## Data for crystals that contain hafnium: elastic constant C12, transverse speed of sound, elastic constant C44 and density

This table holds calculated elastic constant C12, transverse speed of sound, elastic constant C44 and density for 13 crystals that contain hafnium. I ran the calculations in GPAW 26.7.0 at the LDA level.

```
crystal         structure  C12 (GPa)  transverse speed of sound (km/s)  C44 (GPa)  density (g/cm³)
SrHfO3   cubic perovskite      79.29                               3.8       83.3             7.73
HfNiSi       half-Heusler     111.11                               3.2       97.8             9.62
HfAlNi2           Heusler     156.37                               2.2       50.6            10.11
HfNiGe       half-Heusler     109.32                               3.0       97.6            10.90
HfO2             fluorite     124.81                               3.3       77.0            11.21
HfZnCu2           Heusler     144.98                               2.1       76.6            11.31
HfAlAu       half-Heusler     109.78                               2.4       77.6            11.36
HfPtSi       half-Heusler     147.43                               2.4       89.0            12.34
HfNi2         cubic Laves     159.56                               2.8      106.1            12.72
HfC             rock salt     111.11                               3.9      178.1            13.18
HfTaC2              P-3m1     141.60                               3.6      129.5            13.33
HfCo            CsCl type     163.02                               1.9       53.5            13.50
HfPt            CsCl type     198.24                               1.3       51.6            17.80
```

- In this table the highest elastic constant C12 belongs to HfPt, with 198.24 GPa, and the lowest elastic constant C12 to SrHfO3, with 79.29 GPa.
- Crystals with a higher elastic constant C12 mostly have a lower transverse speed of sound.
- The tendency does not hold for HfTaC2 and HfAlAu. The elastic constant C12 of HfTaC2 is higher (141.60 GPa against 109.78 GPa), but its transverse speed of sound (3.6 km/s) is higher than that of HfAlAu (2.4 km/s).